## Results on mean nearest-neighbour distance and minimum direct gap for crystals of space group P-6m2

So far, 13 crystals of space group P-6m2 have been calculated with LDA in GPAW, and their mean nearest-neighbour distance and minimum direct gap are listed in the table. The mean atomic mass is not a calculated result but follows from the formula.

| crystal | mean nearest-neighbour distance (Å) | mean atomic mass (u) | minimum direct gap (eV) |
|---|---|---|---|
| InTe | 2.7694 | 121 | 0.2 |
| MgPbSeS | 2.7680 | 86 | 0.8 |
| WTeSe | 2.6024 | 130 | 0.8 |
| Li2CuAgS2 | 2.4864 | 42 | 0.2 |
| GaInSeS | 2.4766 | 74 | 0.6 |
| MoSeS | 2.4399 | 69 | 1.0 |
| GaSe | 2.4305 | 74 | 0.7 |
| BaCaH4 | 2.4302 | 30 | 2.1 |
| WMoS4 | 2.3810 | 68 | 1.6 |
| SiGe | 2.3659 | 50 | 0.5 |
| Y5GaN6 | 2.2278 | 50 | 1.1 |
| LaScO3 | 2.1862 | 46 | 1.9 |
| AlBPN | 1.8141 | 21 | 0.7 |

In general, the mean atomic mass is higher where the mean nearest-neighbour distance is larger, with some exceptions. The trend does not hold for Li2CuAgS2 and WMoS4. Although Li2CuAgS2 has the larger mean nearest-neighbour distance (2.4864 Å against 2.3810 Å), its mean atomic mass is lower: 42 u against 68 u. BaCaH4 and Y5GaN6 also go against the tendency. Although the mean nearest-neighbour distance of BaCaH4 is larger (2.4302 Å against 2.2278 Å), its mean atomic mass of 30 u is lower than the 50 u found for Y5GaN6.